**Surface energy and mean nearest-neighbour distance of films that contain silver**

This table summarises the surface energy and mean nearest-neighbour distance of 10 films that contain silver. The values are not measured but were calculated with EAM in LAMMPS 22 Jul 2025.

```
crystal          crystal structure    film  surface energy (J/m²)  mean nearest-neighbour distance (Å)
AgW3(010)                     Immm   4.4 Å                  1.694                                2.738
NiCu4Ag(010)                    Cm   3.7 Å                  1.521                                2.510
AlCu2Ag2(11-20)                R3m   4.2 Å                  1.335                                2.606
Ag3Pt(111)              Cu3Au type   4.6 Å                  1.228                                2.684
CoCuAg2(110)                  P4mm   7.7 Å                  1.227                                2.552
AlAg8(100)                  I4/mmm  17.1 Å                  1.091                                2.847
AgAu3Pd2(100)                 C2/m   4.6 Å                  1.087                                2.710
AgAu4(10-11)                  R-3m   7.6 Å                  1.067                                2.748
AgAu3(111)              Cu3Au type   7.0 Å                  0.944                                2.802
MgAg3(111)              Cu3Au type   9.4 Å                  0.743                                2.853
```

In general, the mean nearest-neighbour distance decreases as the surface energy increases, although the correspondence is not strict. AgW3(010) departs from this trend. Its surface energy is higher than that of CoCuAg2(110) (1.694 J/m² against 1.227 J/m²), yet its mean nearest-neighbour distance is larger (2.738 Å against 2.552 Å). The comparison of AlAg8(100) with AgAu4(10-11) likewise departs from the trend. Here AlAg8(100) exhibits the higher surface energy (1.091 J/m² versus 1.067 J/m²), yet its mean nearest-neighbour distance of 2.847 Å is larger than the 2.748 Å found for AgAu4(10-11). The mean nearest-neighbour distance is largest for MgAg3(111), at 2.853 Å, and smallest for NiCu4Ag(010), at 2.510 Å.